# Calculated surface energy and mean nearest-neighbour distance of films with (001) faces

For 9 films with (001) faces, the surface energy and mean nearest-neighbour distance were calculated with MACE-MPA-0 using MACE, and the results are given in the table.

| crystal | crystal structure | film | surface energy (J/m²) | mean nearest-neighbour distance (Å) |
|---|---|---|---|---|
| NbB(001) | Cmcm | 4.7 Å | 3.061 | 2.055 |
| Al3Ni2Cu2(001) | C2/m | 11.7 Å | 1.764 | 2.430 |
| TiAl2(001) | I4_1/amd | 6.0 Å | 1.667 | 2.751 |
| MgZn2O3(001) | Immm | 18.0 Å | 1.390 | 2.114 |
| PtSi(001) | Pnma | 11.9 Å | 1.389 | 2.434 |
| HfO2(001) | P2_1/c | 5.2 Å | 0.981 | 1.984 |
| LaSb(001) | rock salt | 9.8 Å | 0.483 | 3.226 |
| Ba2IrO4(001) | I4/mmm | 6.6 Å | 0.446 | 2.270 |
| TiO2(001) | P2_1/c | 4.9 Å | 0.413 | 1.826 |

The largest mean nearest-neighbour distance in the table is found for LaSb(001) (3.226 Å), and the smallest mean nearest-neighbour distance for TiO2(001) (1.826 Å). The surface energy and the mean nearest-neighbour distance do not appear to be related in any systematic way here.